### Mean nearest-neighbour distance, band gap and density of crystals that contain barium

We calculated the mean nearest-neighbour distance, band gap and density of 7 crystals that contain barium with LDA, using VASP 6.6.1. The table collects the results. The mean atomic mass is read off the formula. It is not an output of the calculations.

| crystal | structure | mean nearest-neighbour distance (Å) | mean atomic mass (u) | band gap (eV) | density (g/cm³) |
|---|---|---|---|---|---|
| Ba2FeI6 | Fm-3m | 2.81 | 121 | 0.40 | 6.21 |
| Ba2SbPTe6 | Fm-3m | 2.91 | 119 | 0.00 | 5.96 |
| BaNbAg2Sb4 | P4mm | 2.90 | 117 | 0.00 | 8.01 |
| BaFe2As2 | I4/mmm | 2.49 | 80 | 0.00 | 7.14 |
| BaCaHf2O6 | Pm | 2.14 | 63 | 3.34 | 7.64 |
| BaZnSO | Cmcm | 2.25 | 63 | 2.01 | 5.61 |
| BaSiCO | P3m1 | 2.02 | 48 | 0.00 | 4.57 |

Crystals with a higher mean atomic mass mostly have a larger mean nearest-neighbour distance too. Ba2SbPTe6 and Ba2FeI6 are one counterexample. The mean atomic mass of Ba2FeI6 (121 u) is higher than that of Ba2SbPTe6 (119 u), but the mean nearest-neighbour distance of Ba2FeI6 (2.81 Å) is smaller than that of Ba2SbPTe6 (2.91 Å). The mean nearest-neighbour distance ranges from 2.02 Å for BaSiCO up to 2.91 Å for Ba2SbPTe6.